For each of 8 crystals of space group P4/mmm that contain palladium, we calculated the maximum atomic spin moment and degree of spin polarisation near the Fermi level with PBE, using GPAW 26.7.0. The structures were not relaxed with the method used for these calculations. They come from an earlier relaxation with PBEsol.

| crystal | max. spin moment of an atom (μB) | degree of spin polarisation (%) |
|---|---|---|
| BaMnPd2 | 3.887 | 12 |
| FePd | 2.866 | 58 |
| Ni6PdPt | 0.779 | 69 |
| MnFePd6 | 3.726 | 19 |
| Fe6PdPt | 2.673 | 58 |
| Fe2CoPd5 | 3.085 | 54 |
| FePd6Pt | 3.196 | 21 |
| Fe2CoPd | 2.792 | 59 |

On the whole, the higher the degree of spin polarisation near the Fermi level, the smaller the maximum atomic spin moment. Compare Fe2CoPd and Fe6PdPt. The degree of spin polarisation near the Fermi level of Fe2CoPd (59 %) is higher than that of Fe6PdPt (58 %), but the maximum atomic spin moment of Fe2CoPd (2.792 μB) is larger than that of Fe6PdPt (2.673 μB). The 3 crystals that contain platinum have a mean maximum atomic spin moment of 2.216 μB, compared with 3.271 μB for the rest.